### Computed degree of spin polarisation near the Fermi level, density of states near the Fermi level and maximum atomic spin moment: crystals that contain vanadium

For this exercise we took 12 crystals that contain vanadium and calculated their degree of spin polarisation near the Fermi level, density of states near the Fermi level and maximum atomic spin moment with WC, using SIESTA 5.4.2. The results are in the table. The structures used here came from an earlier relaxation with PBE+D3(BJ).

<table>
<tr><th>crystal</th><th>structure</th><th>degree of spin polarisation (%)</th><th>DOS within 0.2 eV of the Fermi level (states/eV per atom)</th><th>max. spin moment of an atom (μB)</th></tr>
<tr><td>VMoS4</td><td>P-6m2</td><td>27.38</td><td>0.4</td><td>0.538</td></tr>
<tr><td>VSnS4</td><td>P-6m2</td><td>48.56</td><td>0.5</td><td>0.542</td></tr>
<tr><td>VWS4</td><td>P-6m2</td><td>28.18</td><td>0.4</td><td>0.550</td></tr>
<tr><td>HfVS4</td><td>P-6m2</td><td>52.89</td><td>0.3</td><td>0.807</td></tr>
<tr><td>VPtS4</td><td>P2/m</td><td>72.99</td><td>0.4</td><td>1.155</td></tr>
<tr><td>ZrVSe2S2</td><td>P-3m1</td><td>63.54</td><td>0.4</td><td>1.298</td></tr>
<tr><td>HfVSe2S2</td><td>P-3m1</td><td>68.67</td><td>0.4</td><td>1.304</td></tr>
<tr><td>VPtSe4</td><td>P2/m</td><td>59.17</td><td>0.5</td><td>1.400</td></tr>
<tr><td>VSnSe2S2</td><td>P-3m1</td><td>67.44</td><td>0.6</td><td>1.412</td></tr>
<tr><td>VPtSe2S2</td><td>P-3m1</td><td>74.76</td><td>0.5</td><td>1.476</td></tr>
<tr><td>V2AsPS6</td><td>Cm</td><td>99.84</td><td>0.5</td><td>1.958</td></tr>
<tr><td>V2SbAsS6</td><td>Cm</td><td>99.54</td><td>0.5</td><td>1.965</td></tr>
</table>

The largest maximum atomic spin moment in the table belonged to V2SbAsS6, with 1.965 μB, and the smallest to VMoS4, with 0.538 μB. The maximum atomic spin moment and the degree of spin polarisation near the Fermi level tended to move together. Crystals whose maximum atomic spin moment was larger mostly had a degree of spin polarisation near the Fermi level that was higher. Not all crystals followed this. Compared with VPtS4, VPtSe4 had a larger maximum atomic spin moment, 1.400 μB against 1.155 μB, and still a lower degree of spin polarisation near the Fermi level, 59.17 % against 72.99 %.